The table below lists the maximum shift of a host atom and outward shift of the neighbours of 11 titanium vacancies, as calculated with PET-MAD-S 1.6 in UPET.

```
crystal      crystal structure                                                 defect  max. shift of a host atom (Å)  mean outward shift of neighbours (Å)
TiWSi2                    Imm2                           Ti vacancy, cell of 31 atoms                          0.139                                  -0.1
TiTa2NbC4                  R3m                           Ti vacancy, cell of 31 atoms                          0.092                                   0.0
Ti2O                 CdI2 type                           Ti vacancy, cell of 26 atoms                          0.097                                   0.1
TiFe                 CsCl type                           Ti vacancy, cell of 31 atoms                          0.127                                   0.1
Ti8N5                    P-4m2             Ti vacancy (site 3 of 4), cell of 25 atoms                          0.096                                   0.0
TiCu                    P4/mmm                           Ti vacancy, cell of 31 atoms                          0.174                                   0.0
Ti5Re24                  I-43m  Ti vacancy (next to 12 Re and 4 Ti), cell of 28 atoms                          0.097                                   0.0
Ti3PtSi4                    Pm             Ti vacancy (site 2 of 3), cell of 31 atoms                          0.170                                  -0.1
Ti2TaNbAl12               Pmmm                           Ti vacancy, cell of 31 atoms                          0.160                                   0.0
TiAl4W                    Amm2                           Ti vacancy, cell of 35 atoms                          0.090                                   0.0
Ti7WN8                   P-3m1             Ti vacancy (site 1 of 3), cell of 31 atoms                          0.218                                   0.1
```

At the upper end of the maximum shift of a host atom values stands the Ti vacancy in Ti7WN8, with 0.218 Å. At the lower end stands the Ti vacancy in TiAl4W, with 0.090 Å. Within this table, the maximum shift of a host atom and the outward shift of the neighbours show no clear relation to each other. For the Ti vacancy in Ti2O and the Ti vacancy in Ti8N5 the maximum shift of a host atom is nearly identical (0.097 Å and 0.096 Å), while the outward shift of the neighbours differs noticeably (0.1 Å and 0.0 Å).